The table below lists the outward shift of the neighbours, maximum gap near the Fermi level and maximum shift of a host atom of 12 point defects in crystals that contain tellurium, all calculated with PBE+D3 in CP2K.

| crystal | crystal structure | defect | mean outward shift of neighbours (Å) | max. gap near the Fermi level (eV) | max. shift of a host atom (Å) |
|---|---|---|---|---|---|
| TeO2 | P4_32_12 | O vacancy, cell of 23 atoms | -0.292 | 1.313 | 0.31 |
| BiSbTe3 | – | Sb vacancy, sheet, cell of 19 atoms | 0.204 | 0.896 | 0.87 |
| Cd2TeSe | P-4m2 | Cd vacancy, cell of 31 atoms | -0.294 | 0.591 | 0.40 |
| Te2Se7 | P1 | Se vacancy (site 5 of 7), cell of 35 atoms | -0.060 | 0.460 | 0.24 |
| Bi3SbTe6 | – | Te vacancy (site 5 of 6), sheet, cell of 19 atoms | -0.076 | 0.429 | 0.19 |
| Al4TeSe2S | P3m1 | S vacancy, cell of 31 atoms | -0.133 | 0.418 | 0.13 |
| InSb3Te6 | – | Te-on-Sb antisite (site 1 of 3), sheet, cell of 20 atoms | 0.014 | 0.350 | 0.09 |
| Hg2TeSe | R3m | Te vacancy, cell of 27 atoms | -0.498 | 0.299 | 0.87 |
| Sb2TeSe2 | R3m | Sb-on-Se antisite (6-fold site), +3% biaxial strain in the (0001) plane, cell of 35 atoms | 0.022 | 0.241 | 0.15 |
| Sb2Te3 | R-3m | Te vacancy (3-fold site), +2% biaxial strain in the (0001) plane, cell of 34 atoms | -0.073 | 0.222 | 0.09 |
| Sb2Te2S | P1 | Te-on-S antisite (site 1 of 3), cell of 30 atoms | 0.080 | 0.217 | 0.15 |
| InSb3Te3Se3 | P1 | Te vacancy (next to 2 In and 1 Sb), cell of 29 atoms | -0.292 | 0.201 | 1.54 |

There is no obvious connection between the maximum shift of a host atom and the maximum gap near the Fermi level across these crystals. Looking at the maximum gap near the Fermi level, the extremes are the O vacancy in TeO2 at 1.313 eV and the Te vacancy in InSb3Te3Se3 at 0.201 eV.